**A table of mean nearest-neighbour distance and surface energy for films that contain tellurium**

The table below lists the mean nearest-neighbour distance and surface energy of 11 films that contain tellurium, all calculated with PET-OMat-S+D3(BJ) in UPET.

```
crystal             crystal structure    film  mean nearest-neighbour distance (Å)  surface energy (J/m²)
Zn5Te2SeS2(010)                  Imm2   4.1 Å                                 2.39                   0.44
Hg3Te2Se(100)                   I-4m2   4.5 Å                                 2.70                   0.24
LiAuTe4(010)                     P2/c  13.1 Å                                 2.69                   0.49
HgTe(110)                 zinc blende  11.5 Å                                 2.80                   0.27
Cd5HgTe3Se3(010)                   Cm  20.0 Å                                 2.68                   0.37
Y2Ni2SiTe(11-20)                  R3m   6.4 Å                                 2.51                   1.52
Mg3HgTe2S2(11-20)                P3m1   8.6 Å                                 2.52                   0.38
ZnCd3Te2Se2(11-20)               P3m1   4.4 Å                                 2.60                   0.29
ZnHg4Te5(11-20)                   R3m   4.5 Å                                 2.72                   0.25
ZnBeTeS(11-20)                    R3m   7.8 Å                                 2.24                   0.15
Ca2TeSe(11-20)                    R3m   9.5 Å                                 2.82                   0.48
```

No crystal here has a mean nearest-neighbour distance above that of Ca2TeSe(11-20), 2.82 Å, and none falls below that of ZnBeTeS(11-20), 2.24 Å. We find no obvious pattern linking the mean nearest-neighbour distance to the surface energy across the table.